Calculated values of distance to the site's neighbours and change in volume per atom for point defects in crystals that contain silicon

Using GPAW, PBE calculations were carried out for 9 point defects in crystals that contain silicon. The table holds their calculated distance to the site's neighbours and change in volume per atom.

```
crystal	crystal structure	defect	mean distance to neighbours (Å)	change in volume (%)
Si5GeN8	I-4	O-doped, cell of 28 atoms	1.90	1.687
SiC	zinc blende	Al-doped, cell of 54 atoms	1.99	0.610
Si2Ge	Cm	C-doped, cell of 36 atoms	2.02	-3.740
SnSiO4	I4_1/amd	16.7% Ta	2.14	1.179
Si4Ge	Cm	P-doped, cell of 30 atoms	2.38	-0.725
Si7Ge9	P3m1	P-doped, cell of 48 atoms	2.41	0.043
SiGe5	P6_3mc	P-doped, cell of 36 atoms	2.46	0.230
SiGe4	R-3m	Al-doped, cell of 30 atoms	2.48	0.196
Si9Ge5	C2	5.56% Mg	2.59	1.810
```

Sorting by the change in volume per atom did not bring the distance to the site's neighbours into any clear order here. Of all entries, Si9Ge5 with 5.56% Mg gave the largest change in volume per atom (1.810 %) and C-doped Si2Ge the smallest (-3.740 %).